**Calculated density, volume per atom and lattice parameter b of crystals of space group P2/m**

Calculations with PBEsol+D3 in SIESTA gave the density, volume per atom and lattice parameter b shown here. The set covers 6 crystals of space group P2/m. The mean atomic mass was not computed in these runs. It is set by the composition.

| crystal | density (g/cm³) | volume per atom (Å³) | b (Å) | mean atomic mass (u) |
|---|---|---|---|---|
| MgZnCl4 | 3.1 | 20.780 | 3.56 | 38.6 |
| MgCdCl4 | 3.4 | 22.685 | 3.71 | 46.4 |
| MgZnBr4 | 4.6 | 24.670 | 3.74 | 68.2 |
| MgZnI4 | 5.2 | 31.530 | 4.04 | 99.5 |
| MgPb3I8 | 6.0 | 38.452 | 4.37 | 138.4 |
| AsPTe3 | 6.2 | 26.114 | 3.99 | 97.7 |

Of all entries, AsPTe3 shows the highest density, 6.2 g/cm³. At the other end is MgZnCl4, with 3.1 g/cm³. A larger volume per atom usually goes with a higher density in this table. MgZnI4 goes against this. Its volume per atom is larger than that of AsPTe3 (31.530 Å³ against 26.114 Å³). Yet its density is lower (5.2 g/cm³ against 6.2 g/cm³). Density in g/cm³ is 1.6605 times the mean atomic mass in u, divided by the volume per atom in Å³. MgZnCl4 3.1 g/cm³, MgZnBr4 4.6 g/cm³, MgZnI4 5.2 g/cm³. Here one element moves down its group, and the density rises each time.